# Transverse speed of sound, Young's modulus and volume per atom, crystals that contain indium

Calculated transverse speed of sound, Young's modulus and volume per atom of 18 crystals that contain indium. Method PBEsol, program VASP.

```
crystal        structure  transverse speed of sound (km/s)  Young's modulus (GPa)  volume per atom (Å³)
Al5InP6             P31m                             3.833                    107                 21.18
Al2InPN2            P3m1                             3.470                    132                 15.17
Nb2GaInO8             P2                             3.348                    183                 11.33
VIn2PO8             Amm2                             3.109                    116                 12.87
InRu           CsCl type                             2.699                    211                 16.21
GaIn5P6             P3m1                             2.683                     87                 24.51
NbInPt      half-Heusler                             2.419                    174                 19.83
Al2InSb3           I-4m2                             2.328                     66                 30.99
AlGa2InSb4            Pm                             2.276                     69                 30.22
AlInSe3              R3c                             2.272                     76                 22.67
GaIn2Sb2P          I-4m2                             2.225                     69                 29.37
Ga3InSb4           P-4m2                             2.149                     66                 30.08
GaInCu2Se4           I-4                             2.129                     69                 22.81
Ga4In3Sb7            R3m                             2.076                     62                 31.19
GaInSb2              R3m                             2.044                     60                 31.61
Y3In2Ag            P-3m1                             1.892                     65                 24.90
ZnGaInTe4            I-4                             1.793                     47                 31.06
InNiAu2           P4/mmm                             1.530                     96                 16.08
```

Mostly, a crystal with a higher Young's modulus also has a higher transverse speed of sound. InNiAu2 and Al2InSb3 go against this. InNiAu2 has the higher Young's modulus (96 GPa against 66 GPa) but a lower transverse speed of sound (1.530 km/s against 2.328 km/s).

Likewise, InRu has a higher Young's modulus than Al5InP6 (211 GPa against 107 GPa) but a lower transverse speed of sound (2.699 km/s against 3.833 km/s). 5 crystals contain phosphorus. Their mean transverse speed of sound is 3.064 km/s, that of the others 2.227 km/s. The highest transverse speed of sound belongs to Al5InP6 at 3.833 km/s, the lowest transverse speed of sound to InNiAu2 at 1.530 km/s. Not all crystals listed here are necessarily possible to make. Some exist only on paper, and calculations like these do not settle the question.